Results for crystals that contain silicon: mean nearest-neighbour distance and formation energy

I computed the mean nearest-neighbour distance and formation energy of 12 crystals that contain silicon at the PBE+D3 level with CP2K, and the table below summarizes the values.

| crystal | mean nearest-neighbour distance (Å) | formation energy (eV/atom) |
|---|---|---|
| SiO2 (P3_221) | 1.624 | -2.778 |
| SiO2 (C2) | 1.628 | -2.681 |
| HgSiO3 (R32) | 1.919 | -1.421 |
| ZnSiN2 (R3m) | 1.783 | -0.585 |
| SiS2 (C2) | 2.143 | -0.565 |
| SiSnSe4 (P2) | 2.388 | -0.255 |
| Si2GeSnS8 (Pmmm) | 2.345 | -0.239 |
| SiSe2 (C2) | 2.309 | -0.235 |
| LiSiGe (R3m) | 2.510 | -0.071 |
| SiGe3 (P3m1) | 2.441 | 0.034 |
| SiGeSn2 (P-4m2) | 2.645 | 0.117 |
| Si7Ge3C4 (Cm) | 2.008 | 0.211 |

As a rule, though with some exceptions, I find a larger mean nearest-neighbour distance for crystals whose formation energy is higher. For Si7Ge3C4 and SiSnSe4, the trend is reversed: Si7Ge3C4 has the higher formation energy of the two (0.211 eV/atom and -0.255 eV/atom), but the mean nearest-neighbour distance of Si7Ge3C4 (2.008 Å) is smaller than that of SiSnSe4 (2.388 Å). For the series SiO2 (C2) -2.681 eV/atom, SiS2 -0.565 eV/atom, SiSe2 -0.235 eV/atom, in which a single element moves down its group, I find a formation energy that increases at each step.